# Mean nearest-neighbour distance and surface energy of films with (11-20) faces that contain nitrogen

The values below are calculated, not measured. They give the mean nearest-neighbour distance and surface energy of 13 films with (11-20) faces that contain nitrogen, from PET-OMAD-S runs in UPET 0.3.1.

```
crystal          crystal structure    film  mean nearest-neighbour distance (Å)  surface energy (J/m²)
CdCN2(11-20)                  R-3m   5.3 Å                               1.4680                  0.486
ScVNO(11-20)                   R3m   7.5 Å                               1.9825                  2.047
AlGaAsN(11-20)                P3m1   5.4 Å                               2.0026                  0.458
Ga2AsN(11-20)                  R3m   7.2 Å                               2.0456                  0.281
ZrNbCN(11-20)                 P3m1   4.7 Å                               2.0604                  2.972
ScGaN2(11-20)                 R-3m   7.7 Å                               2.0611                  2.308
Ta2N(11-20)                  P-31m   5.3 Å                               2.0675                  3.075
Nb2WCN2(11-20)                P3m1   4.4 Å                               2.0675                  3.098
MoN(11-20)                 WC type  10.0 Å                               2.1115                  2.089
Zr2CN(11-20)                  R-3m   6.5 Å                               2.1334                  3.118
Y2ScGaN4(11-20)                R3m   8.2 Å                               2.1361                  2.047
HfNbCN(11-20)                  R3m   9.5 Å                               2.1444                  3.036
ZrHfCN(11-20)                  R3m   9.7 Å                               2.1778                  3.271
```

- ZrHfCN(11-20) has the highest surface energy in the table, 3.271 J/m². Ga2AsN(11-20) has the lowest, 0.281 J/m².
- The table shows a trend. When the mean nearest-neighbour distance is larger, the surface energy is mostly higher too.
- Among the departures from this tendency is Y2ScGaN4(11-20). Its mean nearest-neighbour distance of 2.1361 Å exceeds the 2.0604 Å of ZrNbCN(11-20), whereas its surface energy (2.047 J/m²) is lower than the 2.972 J/m² found for ZrNbCN(11-20).